**Computed values for crystals of three elements: density and density of states near the Fermi level**

Calculated density and density of states near the Fermi level are given for 19 crystals of three elements. The calculations were done with revTPSS in VASP 6.6.1. The mean atomic mass was not calculated here. It is given by the chemical formula alone.

```
crystal            mean atomic mass (u)  density (g/cm³)  DOS within 0.2 eV of the Fermi level (states/eV per atom)
TaRu3W4 (P4/mmm)                    152             16.8                                                      0.876
PtRu2W (Amm2)                       145             16.9                                                      0.753
LaOs2Si2 (I4/mmm)                   115             10.9                                                      0.516
Ag2HgSi (F-43m)                     111             10.3                                                      0.472
YAuAs2 (P4/nmm)                     109              9.1                                                      0.293
SrPd2Sb2 (I4/mmm)                   109              7.8                                                      0.368
HfMoSi (Ima2)                       101             10.4                                                      0.544
BaBiO3 (Fm-3m)                       79              7.8                                                      0.104
ScAlAg2 (Heusler)                    72              6.9                                                      0.382
Ti2Ta3C5 (C2/m)                      70             10.9                                                      0.299
Nb2GaC (P6_3/mmc)                    67              7.7                                                      0.422
GaFe2Co (F-43m)                      60              8.9                                                      0.822
Li2InAg (F-43m)                      59              5.8                                                      0.315
TiGaNi2 (Heusler)                    59              8.0                                                      0.817
Al3Ni3Ru2 (Pmm2)                     57              7.8                                                      0.858
Fe3RhN (Pm-3m)                       57              8.6                                                      0.786
Ni4Si3Ge (R3)                        49              7.1                                                      0.339
Fe3NiP4 (Pm)                         44              6.5                                                      0.336
B4BiP3 (Amm2)                        43              5.3                                                      0.039
```

At the top of the range in density stands PtRu2W, with 16.9 g/cm³. At the bottom stands B4BiP3, with 5.3 g/cm³. A tendency is seen between mean atomic mass and density. Where the mean atomic mass is higher, the density is mostly higher too.

Against this tendency, the density of ScAlAg2 (6.9 g/cm³) is lower than that of Fe3RhN (8.6 g/cm³), although ScAlAg2 has a higher mean atomic mass (72 u against 57 u). The lower density of ScAlAg2 is explained by volume per atom alone. Each atom of ScAlAg2 takes up 17.37 Å³, while each atom of Fe3RhN takes up 11.05 Å³. This outweighs the higher atomic mass of ScAlAg2, since density is mean atomic mass over volume per atom. A mean density of 13.8 g/cm³ is obtained for the 3 crystals that contain ruthenium. The remaining crystals give 8.2 g/cm³.